## Table of elastic constant C44, elastic constant C12, elastic constant C33 and minimum optical phonon frequency for crystals that contain scandium

Calculations with r2SCAN in the unnamed plane-wave code give the elastic constant C44, elastic constant C12, elastic constant C33 and minimum optical phonon frequency for each of the 10 crystals that contain scandium in the table.

| crystal | C44 (GPa) | C12 (GPa) | C33 (GPa) | min. optical phonon at Γ (cm⁻¹) |
|---|---|---|---|---|
| ScAlAg2O4 (P-3m1) | 13.37 | 85 | 428.5 | 38.92 |
| Sc5GaN6 (P-3m1) | 124.84 | 124 | 451.8 | 91.91 |
| Sc2AlGaO6 (R3) | 90.67 | 180 | 267.8 | 201.30 |
| Sc2O3 (R-3c) | 92.88 | 160 | 265.4 | 208.50 |
| ScAlGa2O6 (R3) | 93.10 | 180 | 338.1 | 190.46 |
| Sc2AlBiO6 (R3) | 71.85 | 150 | 221.0 | 113.45 |
| ScAl3O6 (R-3) | 86.56 | 134 | 339.5 | 182.52 |
| ScAl2InN4 (P4/mmm) | 202.23 | 54 | 370.2 | -47.77 |
| La3ScGe3 (P-6m2) | 40.45 | 55 | 67.7 | 68.57 |
| Sc2AlN3 (I4/mmm) | 195.75 | 57 | 407.8 | 43.71 |

No crystal in the table has a minimum optical phonon frequency above that of Sc2O3, which is 208.50 cm⁻¹, and none has one below that of ScAl2InN4, which is -47.77 cm⁻¹. There is a general trend in the table. When the elastic constant C12 is higher, the minimum optical phonon frequency is in most cases higher as well.

Not every pair follows the tendency. ScAlAg2O4 has the higher elastic constant C12 (85 GPa, compared with 55 GPa for La3ScGe3), yet its minimum optical phonon frequency is lower (38.92 cm⁻¹, compared with 68.57 cm⁻¹). If we take only the 6 crystals that contain oxygen, the mean minimum optical phonon frequency is 155.86 cm⁻¹. The crystals outside this group give a mean of 39.10 cm⁻¹. In the table of phonon frequencies, a negative value marks an imaginary frequency. Such a frequency shows that the structure is not stable in this form.